Using PBEsol in GPAW, we calculated the density, effective electron mass and volume per atom of 12 crystals that contain sulfur, and the results are listed below. Unlike the other columns, the mean atomic mass comes straight from the formula rather than from the calculations.

| crystal | structure | density (g/cm³) | electron mass (mₑ) | mean atomic mass (u) | volume per atom (Å³) |
|---|---|---|---|---|---|
| BaBeS2 | P3m1 | 3.5 | 0.33 | 52.6 | 25.1 |
| MgHgS2 | R3m | 5.0 | 0.11 | 72.3 | 24.0 |
| MgHgS2 | P-4m2 | 5.0 | 0.15 | 72.3 | 24.0 |
| ZnCd2SeS2 | Imm2 | 5.0 | 0.10 | 72.2 | 23.7 |
| MgZn3Se2S2 | P3m1 | 4.2 | 0.15 | 55.3 | 21.6 |
| GaInS2 | Pmn2_1 | 4.9 | 0.27 | 62.2 | 21.1 |
| Li2GaInS4 | I-42m | 3.2 | 0.23 | 40.8 | 21.1 |
| GaAg2BSe2S2 | C2 | 5.4 | 0.14 | 64.8 | 19.8 |
| GaCuS2 | R-3m | 4.3 | 0.30 | 49.3 | 19.2 |
| Sr2Cu2SeSF2 | P4mm | 5.5 | 0.28 | 56.4 | 16.9 |
| MnS | R-3m | 4.5 | 0.67 | 43.5 | 16.0 |
| Mg3ZnSO3 | Amm2 | 4.0 | 0.27 | 27.3 | 11.4 |

For effective electron mass, the extremes are MnS (0.67 mₑ), with the largest value, and ZnCd2SeS2 (0.10 mₑ), with the smallest value. There is a general tendency for the effective electron mass to be smaller in crystals whose mean atomic mass is higher. Exceptions exist. For BaBeS2, the mean atomic mass is 52.6 u and the effective electron mass 0.33 mₑ, for Mg3ZnSO3 they are 27.3 u and 0.27 mₑ, so the mean atomic mass of BaBeS2 is higher while its effective electron mass is larger. Sr2Cu2SeSF2 and Li2GaInS4 are another exception: Sr2Cu2SeSF2 has the higher mean atomic mass (56.4 u against 40.8 u), yet its effective electron mass is larger (0.28 mₑ against 0.23 mₑ).